Crystals of space group Pa-3: formation energy, density and lattice parameter a

Below are formation energy, density and lattice parameter a for 8 crystals of space group Pa-3. The values were computed with PBE, using the unnamed code.

```
crystal,formation energy (eV/atom),density (g/cm³),a (Å)
GaAs,-0.206,5.5,7.0474
PtSb2,-0.463,10.4,6.5528
PdTe2,-0.285,8.0,6.6898
PtP2,-0.723,9.0,5.7529
MoTe2,0.096,7.5,6.7618
PdSe2,-0.258,7.1,6.2677
PtAs2,-0.515,10.3,6.0581
PtBi2,-0.233,12.8,6.8318
```

- Formation energy and lattice parameter a tend to rise together: where formation energy is higher, lattice parameter a is mostly larger.
- The tendency does not hold for MoTe2 and GaAs. Although the formation energy of MoTe2 (0.096 eV/atom) is higher than that of GaAs (-0.206 eV/atom), its lattice parameter a (6.7618 Å) is smaller than that of GaAs (7.0474 Å).
- The series PtP2 5.7529 Å, PtAs2 6.0581 Å, PtSb2 6.5528 Å, PtBi2 6.8318 Å replaces one element by the next below it in its group. The lattice parameter a rises at each step.